The density, formation energy and volume per atom of crystals of space group R3m

None of the values in this table are measured. The density, formation energy and volume per atom of these 9 crystals of space group R3m come from PBE calculations carried out in VASP. The mean atomic mass follows from the formula of each crystal and was not calculated.

| crystal | density (g/cm³) | formation energy (eV/atom) | mean atomic mass (u) | volume per atom (Å³) |
|---|---|---|---|---|
| SnC | 6.6 | 0.75 | 65.4 | 16.4 |
| InBBi2 | 8.1 | 0.54 | 135.9 | 28.0 |
| GeSn6Pb9 | 6.9 | 0.18 | 165.6 | 40.0 |
| Ga3B2Sb2P3 | 4.7 | 0.04 | 56.7 | 20.0 |
| Ga7Sb5As2 | 5.2 | -0.19 | 89.1 | 28.2 |
| Al2In3BiAs4 | 5.2 | -0.20 | 90.7 | 28.9 |
| Sn4SeS7 | 4.3 | -0.36 | 64.9 | 24.9 |
| ZnSnO2 | 5.5 | -1.12 | 54.0 | 16.3 |
| Si2GeSnO8 | 2.5 | -2.04 | 31.3 | 20.9 |

You will see that formation energy and density tend to rise together: where the formation energy is higher, the density is mostly higher as well. Ga3B2Sb2P3 and ZnSnO2 run against this: Ga3B2Sb2P3 has the higher formation energy (0.04 eV/atom against -1.12 eV/atom), yet its density is lower (4.7 g/cm³ against 5.5 g/cm³). If we sort the table by density, InBBi2 comes out on top with 8.1 g/cm³ and Si2GeSnO8 at the bottom with 2.5 g/cm³.

As a rule, volumes from PBE are slightly larger than measured, so the densities are slightly underestimated.